For 11 crystals that contain oxygen, the formation energy, mean nearest-neighbour distance, minimum direct gap and density were calculated with rev-vdW-DF2 in VASP and collected in the table below.

| crystal | formation energy (eV/atom) | mean nearest-neighbour distance (Å) | minimum direct gap (eV) | density (g/cm³) |
|---|---|---|---|---|
| ZrHfO4 (P-4m2) | -3.71 | 2.07 | 4.34 | 8.275 |
| RuO4 (C2/c) | -0.80 | 1.70 | 2.39 | 3.582 |
| GePb5O8 (P-1) | -1.31 | 2.07 | 2.19 | 8.964 |
| SiPb5O8 (P-1) | -1.50 | 2.01 | 2.09 | 8.948 |
| LaNbPb2O6 (Pmm2) | -2.38 | 2.09 | 2.01 | 7.094 |
| ZnCdH4O4 (P2/m) | -1.15 | 1.23 | 1.95 | 4.485 |
| SnO (wurtzite) | -1.03 | 2.22 | 1.45 | 5.554 |
| Zn3CO (R32) | -0.18 | 1.95 | 1.41 | 5.298 |
| ZnSn3O4 (Cm) | -1.28 | 2.16 | 1.27 | 6.069 |
| TaPb2SbO6 (Pmm2) | -1.84 | 2.07 | 1.14 | 8.299 |
| CdSn3O4 (P3m1) | -1.23 | 2.20 | 0.79 | 5.979 |

In most pairs of crystals, the one with the higher density had the lower formation energy. Not every pair followed it. GePb5O8 had a higher density than ZrHfO4 (8.964 g/cm³ against 8.275 g/cm³), but a formation energy of -1.31 eV/atom, which was higher than the -3.71 eV/atom of ZrHfO4.